Calculated density, volume per atom and band gap of crystals of three elements

The density, volume per atom and band gap of 13 crystals of three elements appear in the table that follows. They come from calculations with r2SCAN+rVV10, carried out in VASP 6.6.1. The mean atomic mass is not a result of the calculations. It follows directly from the chemical formula.

```json
[
  {"crystal": "TiAl4Ni", "structure": "Amm2", "density (g/cm³)": 4.143, "volume per atom (Å³)": 14.3, "mean atomic mass (u)": 35.7, "band gap (eV)": 0.00},
  {"crystal": "Ni7PtSi8", "structure": "Cm", "density (g/cm³)": 7.033, "volume per atom (Å³)": 12.3, "mean atomic mass (u)": 51.9, "band gap (eV)": 0.00},
  {"crystal": "ZrPd2Si2", "structure": "I4/mmm", "density (g/cm³)": 7.610, "volume per atom (Å³)": 15.7, "mean atomic mass (u)": 72.0, "band gap (eV)": 0.00},
  {"crystal": "In2BrN", "structure": "P-6m2", "density (g/cm³)": 5.179, "volume per atom (Å³)": 25.9, "mean atomic mass (u)": 80.9, "band gap (eV)": 0.00},
  {"crystal": "CaAgAs", "structure": "P-62m", "density (g/cm³)": 5.833, "volume per atom (Å³)": 21.1, "mean atomic mass (u)": 74.3, "band gap (eV)": 0.00},
  {"crystal": "Ti2WSe6", "structure": "C2/m", "density (g/cm³)": 6.492, "volume per atom (Å³)": 21.4, "mean atomic mass (u)": 83.7, "band gap (eV)": 0.00},
  {"crystal": "BaMgIn3", "structure": "I-4m2", "density (g/cm³)": 5.796, "volume per atom (Å³)": 29.0, "mean atomic mass (u)": 101.2, "band gap (eV)": 0.00},
  {"crystal": "TlBiSe2", "structure": "R-3m", "density (g/cm³)": 8.027, "volume per atom (Å³)": 29.5, "mean atomic mass (u)": 142.8, "band gap (eV)": 0.35},
  {"crystal": "MgSnSe2", "structure": "P4mm", "density (g/cm³)": 4.540, "volume per atom (Å³)": 27.5, "mean atomic mass (u)": 75.2, "band gap (eV)": 0.63},
  {"crystal": "Mo4Te7Se", "structure": "Cm", "density (g/cm³)": 7.456, "volume per atom (Å³)": 25.2, "mean atomic mass (u)": 113.0, "band gap (eV)": 0.81},
  {"crystal": "WMo3Te8", "structure": "Pmm2", "density (g/cm³)": 8.009, "volume per atom (Å³)": 25.8, "mean atomic mass (u)": 124.4, "band gap (eV)": 0.90},
  {"crystal": "AlInAs2", "structure": "P-4m2", "density (g/cm³)": 4.791, "volume per atom (Å³)": 25.3, "mean atomic mass (u)": 72.9, "band gap (eV)": 1.23},
  {"crystal": "LaSc3N4", "structure": "P-43m", "density (g/cm³)": 4.255, "volume per atom (Å³)": 16.1, "mean atomic mass (u)": 41.2, "band gap (eV)": 2.43}
]
```

The volume per atom and the mean atomic mass broadly rise together: the crystals with a larger volume per atom are, for the most part, those with a higher mean atomic mass. Compare MgSnSe2 with Mo4Te7Se: MgSnSe2 has the larger volume per atom, 27.5 Å³ as against 25.2 Å³, and yet its mean atomic mass (75.2 u) is lower than that of Mo4Te7Se (113.0 u). Looking down the volume per atom column, the values run from 12.3 Å³ for Ni7PtSi8 up to 29.5 Å³ for TlBiSe2.